Calculated values of effective electron mass and band gap: crystals of four elements

This entry collects effective electron mass and band gap for 10 crystals of four elements. The values come from LDA calculations carried out in SIESTA 5.4.2.

```
crystal      structure  electron mass (mₑ)  band gap (eV)
MgPb3Se2S2          Cm                0.22           0.55
HfSi2GeO8          P-1                0.51           2.56
YScIn2N4           R3m                0.35           1.00
Ba3CaZr4O12      P-42m                0.71           3.40
Cs2CdHgCl6       Fm-3m                0.18           0.57
Ca2TaBiO6         I4/m                0.63           2.46
Mg2Zn3Cd3O8       P3m1                0.14           0.32
Sr2SiGeO6        Fm-3m                0.29           1.25
ZrSnPb2O6       P4/mmm                0.28           2.28
SiGe3Se4S4          P1                0.52           1.35
```

In terms of effective electron mass, Ba3CaZr4O12 comes top with 0.71 mₑ and Mg2Zn3Cd3O8 bottom with 0.14 mₑ. On the whole, the effective electron mass tends to be larger where the band gap is larger. The tendency does not hold for ZrSnPb2O6 and YScIn2N4. Although ZrSnPb2O6 has a larger band gap (2.28 eV, against 1.00 eV for YScIn2N4), its effective electron mass of 0.28 mₑ is smaller than the 0.35 mₑ of YScIn2N4.